The table lists effective electron mass, density and effective hole mass for 14 crystals of three elements, all calculated at the mBEEF level with VASP.

| crystal | structure | electron mass (mₑ) | density (g/cm³) | hole mass (mₑ) |
|---|---|---|---|---|
| SrCa2As2 | P-3m1 | 0.771 | 3.386 | 0.7 |
| SrWS4 | I4_1/a | 0.931 | 4.023 | 1.8 |
| InSbF6 | R-3 | 0.857 | 4.288 | 3.8 |
| Ga2GeS | I-42d | 0.081 | 4.556 | 0.2 |
| AgGaS2 | I-42d | 0.196 | 4.596 | 0.6 |
| Be4Te3Se | P-4m2 | 0.392 | 4.923 | 0.3 |
| Ga2GeSe | I-42d | 0.046 | 5.063 | 0.2 |
| BaSr5O6 | P-62m | 0.755 | 5.209 | 0.9 |
| BaSr2O3 | Cmcm | 0.763 | 5.422 | 0.9 |
| LaInSe3 | Pnma | 0.617 | 6.002 | 0.5 |
| MgPb2S3 | P-3m1 | 0.332 | 6.292 | 0.3 |
| InBN2 | P-4m2 | 0.184 | 6.403 | 0.4 |
| Ba2AuN | R3m | 0.445 | 7.050 | 1.3 |
| RuWO4 | I4_1md | 0.944 | 8.843 | 0.9 |

- Crystals with a larger effective electron mass mostly have a larger effective hole mass as well, though not in every case.
- Not every pair fits. SrCa2As2 has 0.771 mₑ for the effective electron mass and Ba2AuN has 0.445 mₑ, but the effective hole mass of SrCa2As2 (0.7 mₑ) is smaller than that of Ba2AuN (1.3 mₑ).
- Averaged over the 3 crystals that contain indium, the effective hole mass is 1.6 mₑ, against 0.7 mₑ for the rest.